Crystals that contain niobium: mean nearest-neighbour distance, formation energy and density

We calculated mean nearest-neighbour distance, formation energy and density for 8 crystals that contain niobium with MACE-MPA-0. MACE was used for all runs. The results are listed below.

```json
[
  {"crystal": "Ta3NbGa4O16", "structure": "I-42m", "mean nearest-neighbour distance (Å)": 1.988, "formation energy (eV/atom)": -2.53, "density (g/cm³)": 6.439},
  {"crystal": "Hf3NbO8", "structure": "Pmm2", "mean nearest-neighbour distance (Å)": 2.038, "formation energy (eV/atom)": -3.40, "density (g/cm³)": 9.355},
  {"crystal": "KLiTaNbO6", "structure": "C2", "mean nearest-neighbour distance (Å)": 2.056, "formation energy (eV/atom)": -2.67, "density (g/cm³)": 4.728},
  {"crystal": "Zr2NbCN2", "structure": "Pm", "mean nearest-neighbour distance (Å)": 2.188, "formation energy (eV/atom)": -0.93, "density (g/cm³)": 6.783},
  {"crystal": "Hf2NbN", "structure": "Cmmm", "mean nearest-neighbour distance (Å)": 2.201, "formation energy (eV/atom)": -0.75, "density (g/cm³)": 11.713},
  {"crystal": "Ti3Nb3Al2C4", "structure": "P3m1", "mean nearest-neighbour distance (Å)": 2.268, "formation energy (eV/atom)": -0.71, "density (g/cm³)": 5.516},
  {"crystal": "NbSi", "structure": "zinc blende", "mean nearest-neighbour distance (Å)": 2.507, "formation energy (eV/atom)": 0.79, "density (g/cm³)": 4.142},
  {"crystal": "TiNbSi4", "structure": "I4/mmm", "mean nearest-neighbour distance (Å)": 2.580, "formation energy (eV/atom)": -0.15, "density (g/cm³)": 4.248}
]
```

For TiNbSi4 the mean nearest-neighbour distance is 2.580 Å, the largest value here. For Ta3NbGa4O16 it is 1.988 Å, the smallest value. Where the formation energy is higher, the mean nearest-neighbour distance is mostly larger too. Ta3NbGa4O16 and Hf3NbO8 go against this tendency. Ta3NbGa4O16 has the higher formation energy of the two (-2.53 eV/atom against -3.40 eV/atom). Yet its mean nearest-neighbour distance is smaller: 1.988 Å against 2.038 Å.